### Crystals of space group C2/m: band gaps

Calculations with rSCAN in VASP supplied the band gaps for the 18 crystals of space group C2/m listed here. The atomic positions and cell shapes come from a prior relaxation at the PBEsol level. Unlike the other columns, the mean atomic mass was not calculated but derived from each formula.

```
crystal     band gap (eV)  mean atomic mass (u)
Ni3Sn4              0.000                  93.0
Sb4Te3Se3           0.000                 110.7
GeSn                0.000                  95.7
Ta3WO8              0.000                  71.2
Ag2SnPbS4           0.000                  83.7
Nb3WO8              0.000                  49.2
Ni3Pt2              0.000                 113.2
NaFeO2              0.883                  27.7
CrAgO2              1.570                  48.0
Na2LiRh3O6          1.673                  38.1
NaMnO2              1.949                  27.5
KCrO2               2.498                  30.8
LiCrO2              2.547                  22.7
NaCrO2              2.575                  26.7
Nb2O5               2.585                  38.0
V2Cd2O7             2.734                  39.9
HfTiO4              3.127                  48.4
HfGa4O8             3.525                  45.0
```

The table points to an inverse tendency: the mean atomic mass mostly declines as the band gap grows. The tendency does not hold everywhere. For HfTiO4, the band gap is 3.127 eV, above the 0.883 eV of NaFeO2, but the mean atomic mass of HfTiO4, 48.4 u, is higher than that of NaFeO2, 27.7 u. Separating out the 13 crystals that contain oxygen gives an average band gap of 1.974 eV for this group and 0.000 eV for all others. Replacing one element by its heavier neighbours in the same group does not move the band gap in a single direction: LiCrO2 2.547 eV, NaCrO2 2.575 eV, KCrO2 2.498 eV.